The following 18 films with (001) faces are listed with their work function and density of states near the Fermi level, as calculated in SIESTA 5.4.2 with LDA. All crystal structures come from a prior relaxation with PBEsol.

```
crystal        crystal structure                     film  work function (eV)  DOS within 0.2 eV of the Fermi level (states/eV per atom)
ZrN(001)               rock salt                    9.1 Å                 2.3                                                      0.422
Hf2NbN3(001)                Cmcm                    6.7 Å                 2.6                                                      0.411
ScGe(001)                   Cmcm                    5.6 Å                 3.6                                                      1.075
ZrSi(001)                   Pnma                    5.3 Å                 3.9                                                      1.018
TiSiGe(001)                 C2/c                    6.5 Å                 4.0                                                      0.961
Ta2NbC3(001)                Immm                    9.4 Å                 4.1                                                      0.399
Al(001)                        –  12 Å, Al at the surface                 4.2                                                      0.438
MnSi(001)                  P2_13                    9.0 Å                 4.4                                                      0.653
MoSi2(001)                I4/mmm                    7.8 Å                 4.5                                                      0.462
NiGe(001)                   Pnma                    8.6 Å                 4.6                                                      0.492
Ni4PdSi5(001)                  –  14 Å, Pd at the surface                 4.6                                                      0.335
WMo2(001)                   Fmmm                    6.7 Å                 4.6                                                      0.946
HfTiSi4(001)                C2/m                    6.4 Å                 4.8                                                      0.405
TiMo2(001)                  Fmmm                    6.6 Å                 4.8                                                      1.160
TiMoSi4(001)                P2/c                   11.8 Å                 4.8                                                      0.471
Ru(001)                      fcc                    5.6 Å                 5.0                                                      1.689
NiB(001)                    Cmcm                   10.4 Å                 5.3                                                      0.286
CuAu2(001)                  C2/c                    4.6 Å                 5.7                                                      0.301
```

Sorting by density of states near the Fermi level gives no clear pattern in work function. Crystals that contain nickel (3 of them) average 0.371 states/eV per atom in density of states near the Fermi level. The remaining crystals average 0.721 states/eV per atom. Density of states near the Fermi level ranges from 0.286 states/eV per atom for NiB(001) to 1.689 states/eV per atom for Ru(001).